Below are densities of 15 crystals that contain titanium, calculated with MACE-MPA-0 using MACE 0.3.16. Unlike the other columns, the mean atomic mass needs no calculation beyond the formula.

```
crystal	structure	mean atomic mass (u)	density (g/cm³)
ScTi3Al12	P4mm	32	3.337
NaTiO2	R-3m	26	3.901
Ti3O5	Cmcm	28	3.970
Ti3NbSi8	Pmm2	38	4.413
NaTiCu3Se4	P-43m	64	4.610
LiLaTi2O6	P4/mmm	34	4.725
TiNiO3	R-3	31	4.915
NaScHfTiO6	F-43m	39	5.229
Ti3GeC2	P6_3/mmc	40	5.387
Ti4CrN5	R-3m	31	5.573
KLaTiRuO6	P4/mmm	42	5.626
Sr2TiSnO6	P4/mbm	44	5.627
HfTiSiGeO8	Pm	38	6.159
TiNiSb	half-Heusler	76	7.327
TiTa2CN2	Pm	75	10.951
```

Of all entries, TiTa2CN2 has the highest density (10.951 g/cm³) and ScTi3Al12 the lowest (3.337 g/cm³). As a rule, the entries with a higher density are also those with a higher mean atomic mass. HfTiSiGeO8 and NaTiCu3Se4 go against this: HfTiSiGeO8 has the higher density of the two (6.159 g/cm³ against 4.610 g/cm³), yet its mean atomic mass is lower, 38 u against 64 u. NaTiCu3Se4 has heavier atoms than HfTiSiGeO8, yet it is less dense because they take up more room, with a volume per atom of 23.109 Å³ against 10.224 Å³. Density is mean atomic mass over volume per atom, so the extra volume outweighs the extra mass. The tendency also fails for Ti4CrN5 and Ti3NbSi8. Although Ti4CrN5 has the higher density of the two (5.573 g/cm³ versus 4.413 g/cm³), its mean atomic mass is lower: 31 u against 38 u. Volume per atom explains the result. For Ti3NbSi8 it is 14.461 Å³, for Ti4CrN5 only 9.341 Å³, and the difference is large enough that Ti3NbSi8 is less dense despite its heavier atoms.